### Transverse speed of sound, elastic constant C13 and mean nearest-neighbour distance computed for a set of crystals of space group R-3

We calculated the transverse speed of sound, elastic constant C13 and mean nearest-neighbour distance of 9 crystals of space group R-3 with PET-OMat-S. The runs were done in UPET. The table below collects the results.

| crystal | transverse speed of sound (km/s) | C13 (GPa) | mean nearest-neighbour distance (Å) |
|---|---|---|---|
| C | 11.6 | 43.8 | 1.498 |
| Li2TaAsO6 | 4.3 | 115.4 | 1.896 |
| Li8NbO6 | 3.7 | 58.2 | 1.940 |
| NaNbO3 | 3.0 | 26.5 | 2.015 |
| Ba2NiB6O12 | 3.0 | 29.2 | 1.530 |
| La2TiRuO6 | 3.0 | 129.1 | 2.074 |
| HfCoO3 | 2.7 | 88.7 | 2.049 |
| Li3SbSe3 | 2.1 | 13.3 | 2.612 |
| Y3Pt4 | 1.5 | 88.3 | 2.862 |

At 129.1 GPa, La2TiRuO6 shows the highest elastic constant C13 of the set. Li3SbSe3 shows the lowest, with 13.3 GPa. We find no clear trend between the transverse speed of sound and the elastic constant C13.